Maximum atomic spin moment and maximum gap near the Fermi level of point defects in crystals that contain oxygen from calculation

The following table gives calculated values of maximum atomic spin moment and maximum gap near the Fermi level for 10 point defects in crystals that contain oxygen. The calculations were carried out in the unnamed code at the PBE0 level. All calculations start from crystal structures that had been relaxed beforehand with PBEsol.

```
crystal	crystal structure	defect	max. spin moment of an atom (μB)	max. gap near the Fermi level (eV)
V2Mn2O7	C2/m	P-doped, cell of 33 atoms	4.0	1.328
Li4Co3OF8	Cm	Li vacancy (site 4 of 4), cell of 47 atoms	2.8	1.877
PbO2	Pbcn	Pb vacancy, cell of 23 atoms	0.9	1.268
Sc2TiSiO7	Cm	Cu interstitial, cell of 34 atoms	0.6	3.096
YNbO4	P2/c	H interstitial, cell of 25 atoms	0.4	3.764
LaAlO3	R-3c	Pb-doped, cell of 40 atoms	0.2	4.498
LuAsO4	I4_1/amd	Ge-doped, cell of 48 atoms	0.2	5.059
Sc2GaInO6	R3	Zn-doped, cell of 40 atoms	0.1	4.481
ScAl2InO6	R3	Zn-doped, cell of 40 atoms	0.1	4.740
LaLuY2O6	Pm	Hf-doped, cell of 30 atoms	0.1	4.180
```

The maximum gap near the Fermi level of Ge-doped LuAsO4, 5.059 eV, is the largest in the set, whereas that of the Pb vacancy in PbO2, 1.268 eV, is the smallest. A general tendency emerges from the data, in that a smaller maximum atomic spin moment is usually found in crystals with a larger maximum gap near the Fermi level. One pair that departs from this trend is Ge-doped LuAsO4 and Zn-doped Sc2GaInO6. Although the maximum gap near the Fermi level of Ge-doped LuAsO4 is larger (5.059 eV compared with 4.481 eV), its maximum atomic spin moment of 0.2 μB is larger than the 0.1 μB found for Zn-doped Sc2GaInO6.